**Effective electron mass and band gap for a set of single layers that contain sulfur**

Using GPAW with r2SCAN, effective electron mass and band gap were computed for 8 single layers that contain sulfur, and these values make up the table below.

```
crystal,electron mass (mₑ),band gap (eV)
ZrPtSe3S,0.520,0.770
WMoTe2SeS,0.524,1.259
PdPtTeSe2S,0.985,1.524
Mo4TeSeS6,0.489,1.573
W2SeS3,0.312,1.849
Pt3Se2S4,0.373,1.870
Ga2In2SeS3,0.225,2.294
Al3GaIn4Se2S6,0.330,2.489
```

The band gap ranges from 0.770 eV for ZrPtSe3S up to 2.489 eV for Al3GaIn4Se2S6. As a rule, though not without exceptions, a larger effective electron mass goes with a smaller band gap in this table. Against the tendency, PdPtTeSe2S combines a larger effective electron mass than ZrPtSe3S (0.985 mₑ against 0.520 mₑ) with a band gap that is larger (1.524 eV against 0.770 eV). Among the crystals, 3 contain platinum. Their mean band gap is 1.388 eV, while that of the others is 1.893 eV.